Calculated band gap, volume per atom and density for crystals that contain sodium

This table lists the band gap, volume per atom and density of 10 crystals that contain sodium. We calculate all values with r2SCAN+D4 in VASP.

| crystal | structure | band gap (eV) | volume per atom (Å³) | density (g/cm³) |
|---|---|---|---|---|
| NaInCl4 | P3m1 | 0.8 | 24.370 | 3.2 |
| NaF | rock salt | 7.4 | 11.878 | 2.9 |
| NaCdCO3F | P-6m2 | 2.9 | 13.012 | 3.9 |
| NaInBr4 | P3m1 | 0.2 | 27.551 | 4.6 |
| NaHF2 | R-3m | 7.9 | 11.407 | 2.3 |
| NaMgAs | P4/nmm | 1.7 | 22.636 | 3.0 |
| NaInI4 | P3m1 | 0.0 | 35.431 | 5.0 |
| Na2S | antifluorite | 3.2 | 22.613 | 1.9 |
| NaI | I4_1/amd | 3.5 | 37.116 | 3.4 |
| NaMgSb | P4/nmm | 1.5 | 27.050 | 3.5 |

NaInI4 has the highest density in the table, at 5.0 g/cm³, and Na2S has the lowest, at 1.9 g/cm³. As a rule, though not without exceptions, the density is lower where the band gap is larger. Compare NaCdCO3F with NaInCl4: NaCdCO3F has a larger band gap (2.9 eV against 0.8 eV), and still its density is higher (3.9 g/cm³ against 3.2 g/cm³).